The following table gives density, formation energy and volume per atom for 14 crystals that contain tin. The values were obtained from PBE+D3(BJ) calculations performed with GPAW. The mean atomic mass is not a calculated result but follows directly from the chemical formula.

\begin{tabular}{lrrrrr}
\hline
crystal & structure & density (g/cm³) & mean atomic mass (u) & formation energy (eV/atom) & volume per atom (Å³) \\
\hline
Al2Sn & CdI2 type & 4.80 & 57.56 & 0.1641 & 19.926 \\
Ca2CdSnH8 & P4mm & 3.66 & 26.61 & -0.1230 & 12.059 \\
Sn4Te4SeS3 & P3m1 & 6.07 & 96.70 & -0.2448 & 26.465 \\
SiSn3Se8 & P-3m1 & 5.79 & 84.67 & -0.3331 & 24.300 \\
MoSnS4 & Pmmn & 4.77 & 57.15 & -0.4616 & 19.891 \\
W2Sn2SeS7 & P3m1 & 6.34 & 75.71 & -0.4698 & 19.833 \\
Sn5Se2S8 & P-3m1 & 4.85 & 67.20 & -0.5116 & 23.016 \\
NbSnSe4 & P-3m1 & 6.34 & 87.92 & -0.5486 & 23.038 \\
TiSn2Se6 & C2/m & 5.85 & 84.35 & -0.5677 & 23.928 \\
MoSnS4 & P2\_1/m & 4.78 & 57.15 & -0.5927 & 19.852 \\
HfW2SnS8 & Pmm2 & 6.45 & 76.78 & -0.7596 & 19.755 \\
Hf2Sn2Se3S5 & Cm & 5.86 & 82.63 & -0.9766 & 23.424 \\
ZrHfSnSe6 & P3m1 & 6.43 & 95.81 & -1.0170 & 24.758 \\
ZnSn3O4 & P4mm & 5.92 & 60.69 & -1.2453 & 17.032 \\
\hline
\end{tabular}

A higher density is, for the most part, accompanied by a higher mean atomic mass. The tendency does not hold for W2Sn2SeS7 and SiSn3Se8. Although W2Sn2SeS7 has a higher density (6.34 g/cm³, against 5.79 g/cm³ for SiSn3Se8), its mean atomic mass of 75.71 u is lower than the 84.67 u of SiSn3Se8. The lower density of SiSn3Se8 relative to W2Sn2SeS7 arises despite its heavier atoms. The explanation lies wholly in the space each atom occupies: 24.300 Å³ for SiSn3Se8 and 19.833 Å³ for W2Sn2SeS7.

Calculations of this kind do not establish whether all of these crystals can be made, and some of them exist only on paper.